Calculated elastic constant C13 and maximum zone-centre phonon frequency without LO shift for 8 crystals of space group P-6m2 follow. Method: PBEsol, program: VASP.

```
crystal,C13 (GPa),"max. phonon at Γ, no LO shift (cm⁻¹)"
SrGeSn,14,180.7
Zn2PBr,33,192.8
Fe2TeSe,57,215.7
Ba3SeS2,28,242.3
Ni7Si4,108,433.3
TiNbAlC,96,659.2
ZrWC2,166,744.0
YNbSN2,102,813.7
```

The highest elastic constant C13 in the table belongs to ZrWC2 (166 GPa), the lowest to SrGeSn (14 GPa). In most pairs of crystals, the one with the higher elastic constant C13 also has the higher maximum zone-centre phonon frequency without LO shift. Zn2PBr and Ba3SeS2 go against this tendency. Zn2PBr has the higher elastic constant C13 (33 GPa against 28 GPa), yet its maximum zone-centre phonon frequency without LO shift is lower: 192.8 cm⁻¹ against 242.3 cm⁻¹.